## Calculated minimum direct gap and layer spacing for sheets that contain tellurium

Calculated minimum direct gap and layer spacing of 16 sheets that contain tellurium (r2SCAN+rVV10, VASP 6.6.1).

| crystal | form | minimum direct gap (eV) | layer spacing (Å) |
|---|---|---|---|
| BiSbTe2Se | turned 180°, Te over Te | 1.0 | 11.1871 |
| SnSb2Te4 | 2 layers | 0.5 | 14.0878 |
| Sb4Te2Se3S | 2 layers | 0.5 | 9.8846 |
| BiSbTe2S | 2 layers | 0.8 | 10.1101 |
| Sn2TeSe | 2 layers | 1.0 | 5.9881 |
| PbPTe3 | 2 layers | 1.4 | 7.1497 |
| BiTeI | 3 layers | 1.2 | 7.0586 |
| SiTe2 | 2 layers | 1.6 | 6.8193 |
| SnTe | 3 layers | 0.8 | 6.1611 |
| BiTeCl | 3 layers | 0.6 | 6.3454 |
| MoTe2 | parallel, Te over Te | 1.2 | 7.8635 |
| Ge2TeSe | 2 layers | 1.0 | 6.0580 |
| WTe2 | 3 layers | 1.1 | 7.1289 |
| InTe | 2 layers | 1.5 | 8.9977 |
| Bi2Te3 | 3 layers | 0.8 | 10.5271 |
| GeSnTeSe | 3 layers | 0.6 | 5.7764 |

The largest layer spacing belongs to SnSb2Te4, at 14.0878 Å. The smallest layer spacing belongs to GeSnTeSe, at 5.7764 Å. The layer spacing does not follow the minimum direct gap in any clear way here.